The following table contains the effective hole mass and band gap of 7 crystals of three elements. None of the values are measured. They were obtained from calculations with PBE+D3(BJ) in VASP. The mean atomic mass needs no calculation, since it is determined by the formula of each crystal.

```
crystal           mean atomic mass (u)  hole mass (mₑ)  band gap (eV)
WMoS4 (R3m)                         68            0.65           0.82
W4S3O5 (Cm)                         76            0.60           1.07
W2TeSe3 (P2_1/m)                   122            0.97           0.69
Mo2Se3S (P2_1/m)                    77            0.93           0.69
AlIn3Se4 (P3m1)                     86            0.21           0.71
As4S3O3 (C2)                        44            1.76           2.08
Ga5InTe6 (Cm)                      102            0.26           0.70
```

- In general, the band gap is smaller where the mean atomic mass is higher, with some exceptions.
- A case that does not fit is that of Ga5InTe6 and Mo2Se3S. The mean atomic mass is 102 u for Ga5InTe6 and 77 u for Mo2Se3S, and the band gap is 0.70 eV and 0.69 eV, so the crystal with the higher mean atomic mass here has the larger band gap.
- Of the crystals listed, 3 contain selenium. Their mean band gap is 0.70 eV, while the mean for all others is 1.17 eV.

Band gaps calculated with PBE+D3(BJ) are usually smaller than measured ones.